# Results for crystals that contain tungsten: density and volume per atom

Calculations were carried out with VASP at the PBE+D3(BJ) level for 10 crystals that contain tungsten. The density and volume per atom obtained are listed below. Unlike the other quantities, the mean atomic mass follows from the composition alone and was not obtained from the calculations.

```
crystal      structure  density (g/cm³)  mean atomic mass (u)  volume per atom (Å³)
V3WS8             Imm2              4.9                  49.4                16.678
NbW2MoS8          P3m1              6.4                  67.8                17.630
NbW2MoSe5S3         Pm              7.5                  87.3                19.200
W2SeS3            C2/m              8.3                  90.5                18.072
Ta2NbWSe8         P3m1              8.4                 105.9                21.012
ReWMo2Se8         Pmm2              8.4                  99.5                19.661
NbW3Te4SeS3         Pm              8.6                 110.8                21.428
WMoTe3Se          P3m1              8.9                 123.6                23.023
W4Te3S5           P3m1              9.0                 106.5                19.720
ReWSe3S           P3m1              9.4                 106.5                18.823
```

The extremes of the density are given by ReWSe3S with 9.4 g/cm³ at the upper end and by V3WS8 with 4.9 g/cm³ at the lower end. A tendency is observed for the mean atomic mass to be higher where the density is higher.

Not every pair fits. For ReWSe3S the density is 9.4 g/cm³ and the mean atomic mass is 106.5 u. For WMoTe3Se they are 8.9 g/cm³ and 123.6 u. The mean atomic mass of ReWSe3S is lower, although its density is higher. Heavier atoms and a lower density are both found for WMoTe3Se relative to ReWSe3S. The explanation lies in the room the atoms take up: a volume per atom of 23.023 Å³ is obtained for WMoTe3Se, compared with 18.823 Å³ for ReWSe3S. With density given by mean atomic mass over volume per atom, the volume difference determines the order. The mean density is 8.5 g/cm³ for the 7 crystals that contain selenium and 6.8 g/cm³ for those that do not.